The entries in the table are the mean nearest-neighbour distance and density of 10 crystals of three elements, computed with HSEsol+SOC in the unnamed plane-wave code. The mean atomic mass in the table is not a result of the calculations but follows directly from the chemical formula.

| crystal | structure | mean atomic mass (u) | mean nearest-neighbour distance (Å) | density (g/cm³) |
|---|---|---|---|---|
| CuPd2Sn | Pmmm | 98.77 | 2.7161 | 10.948 |
| Ta2Al3Rh | P6_3/mmc | 90.96 | 2.5983 | 10.137 |
| Ba4CaO5 | I4/m | 66.94 | 2.5394 | 5.832 |
| NaInS2 | I-42d | 50.48 | 2.5243 | 3.232 |
| InAgS2 | I-42d | 71.70 | 2.4744 | 4.998 |
| InAuS2 | I-42d | 93.98 | 2.4664 | 6.721 |
| Sr4CaO5 | I4/m | 47.06 | 2.4663 | 4.888 |
| ZnGeP2 | I-42d | 49.99 | 2.3258 | 4.236 |
| TaMoN2 | Pmma | 76.23 | 2.1585 | 12.683 |
| Si5SnN8 | Pm | 26.51 | 1.7402 | 3.956 |

If the crystals are compared in pairs, the one with the higher mean atomic mass mostly has the higher density too. The trend does not hold for NaInS2 and Sr4CaO5. With 50.48 u, NaInS2 has the higher mean atomic mass (against 47.06 u for Sr4CaO5), but its density is lower: 3.232 g/cm³ against 4.888 g/cm³. The volume per atom of NaInS2 is 25.94 Å³, while that of Sr4CaO5 is 15.98 Å³. This difference is why NaInS2 ends up less dense than Sr4CaO5, despite its heavier atoms, since density is the mean atomic mass divided by the volume per atom.